For 13 crystals of four elements, the formation energy, band gap and effective electron mass were calculated with r2SCAN in VASP 6.6.1 and collected in the table below. The mean atomic mass came from the formula alone and needed no calculation.

| crystal | structure | formation energy (eV/atom) | band gap (eV) | mean atomic mass (u) | electron mass (mₑ) |
|---|---|---|---|---|---|
| YScSi2O7 | C2/c | −3.4973 | 5.042 | 27.46 | 2.735 |
| Li8SeS3O16 | P1 | −1.9766 | 5.579 | 17.38 | 1.566 |
| LaY3Zr4O14 | R-3m | −3.8456 | 3.659 | 45.20 | 0.782 |
| Na2WSnO6 | R-3 | −2.1696 | 3.402 | 44.45 | 0.685 |
| La2ZrS2N2 | P-6m2 | −1.6686 | 0.638 | 65.88 | 0.390 |
| CuAg3Sb4S8 | Pm | −0.2692 | 1.075 | 70.67 | 0.381 |
| Cs2NbSbO6 | Fm-3m | −2.0116 | 1.757 | 57.65 | 0.322 |
| HfGe2SnO8 | I-4 | −2.3315 | 3.158 | 47.54 | 0.309 |
| Hf4TeSe2S5 | Cm | −1.6351 | 0.325 | 96.65 | 0.284 |
| AlGaPN | Pmc2_1 | −0.7227 | 0.577 | 35.42 | 0.278 |
| Mg6CdTe4Se3 | R3m | −1.1336 | 1.782 | 71.83 | 0.214 |
| Al4GaSb2As3 | R3m | −0.4009 | 0.428 | 64.59 | 0.095 |
| ZnCdHg2Te4 | I-42m | −0.3728 | 0.369 | 136.17 | 0.033 |

No crystal in the table exceeded YScSi2O7 in effective electron mass, which came to 2.735 mₑ, and none fell below ZnCdHg2Te4, at 0.033 mₑ. Crystals with a larger band gap tended to have a larger effective electron mass as well.

Not every crystal followed this tendency. HfGe2SnO8, with a band gap of 3.158 eV, had a larger band gap than La2ZrS2N2 (0.638 eV), yet its effective electron mass of 0.309 mₑ was smaller than the 0.390 mₑ of La2ZrS2N2. Mg6CdTe4Se3 and CuAg3Sb4S8 likewise did not follow the tendency: with 1.782 eV against 1.075 eV, Mg6CdTe4Se3 had the larger band gap, while its effective electron mass was smaller, at 0.214 mₑ against 0.381 mₑ for CuAg3Sb4S8. Averaged over the 6 crystals that contain oxygen, the effective electron mass was 1.067 mₑ, and over the rest 0.239 mₑ.